**Calculated effective hole mass and formation energy of crystals of space group P-6m2**

For 6 crystals of space group P-6m2, the table gives the effective hole mass and formation energy as calculated with PBE in Quantum ESPRESSO. The mean atomic mass requires no calculation beyond the formula. The calculations leave open whether each of these crystals can be made. Some have so far only been described on paper.

```
crystal    mean atomic mass (u)  hole mass (mₑ)  formation energy (eV/atom)
KCa4AsO3                   35.8             2.2                       −1.93
Na3BrCl2                   36.6             1.2                       −1.74
Sc3InN4                    38.2             0.3                       −1.30
LaYSc2O6                   41.4             2.0                       −3.49
MgTiIn2N4                  44.7             0.4                       −0.37
Ca3Se2S                    51.7             0.6                       −1.99
```

The highest formation energy belongs to MgTiIn2N4 (−0.37 eV/atom), the lowest formation energy to LaYSc2O6 (−3.49 eV/atom). In most cases, a crystal whose effective hole mass is larger has a lower formation energy. An exception: KCa4AsO3, with a larger effective hole mass than LaYSc2O6 (2.2 mₑ against 2.0 mₑ), has a formation energy of −1.93 eV/atom, which is higher than the −3.49 eV/atom of LaYSc2O6.